# Table of band gap, effective hole mass and electronic permittivity for crystals of four elements

For 14 crystals of four elements, the band gap, effective hole mass and electronic permittivity were calculated with r2SCAN+D3(BJ)-ATM in the unnamed plane-wave code and are given below. The structures used here come from an earlier relaxation with r2SCAN.

```
crystal	structure	band gap (eV)	hole mass (mₑ)	electronic relative permittivity
Ti2SiGeO8	C2	4.58	2.1	2.566
TiSi2GeO8	C2	4.96	2.6	2.567
Sc2AlInO6	R3	4.53	1.7	4.095
Mg2SiGeN4	P2_1	4.06	1.6	4.352
Mg2TiGeO6	C2/m	2.68	1.0	4.412
Si3Ge2SnN8	Pm	3.08	1.4	4.545
Si2Ge3SnN8	Pm	2.74	1.4	4.668
BaCdSO	Cmcm	2.21	0.7	4.971
Ti2SiGeO8	Immm	1.62	1.7	5.263
GaCd2AgS4	I-42m	1.45	0.5	5.807
Li2YSbSe4	P2/m	1.37	0.3	8.553
Al2Ga3InP6	C2	1.88	0.3	8.725
Al2Ga2As3P	P-4m2	1.59	0.2	9.353
Li2YSbTe4	P2/m	1.12	0.2	11.041
```

Of the entries, 6 contain silicon. Their mean effective hole mass is 1.8 mₑ, compared with 0.6 mₑ for the remainder. Electronic permittivity and effective hole mass mostly move in opposite directions in this set. The trend does not hold for Ti2SiGeO8 (Immm) compared with Mg2TiGeO6. With an electronic permittivity of 5.263 against 4.412, Ti2SiGeO8 (Immm) still has the larger effective hole mass, 1.7 mₑ against 1.0 mₑ.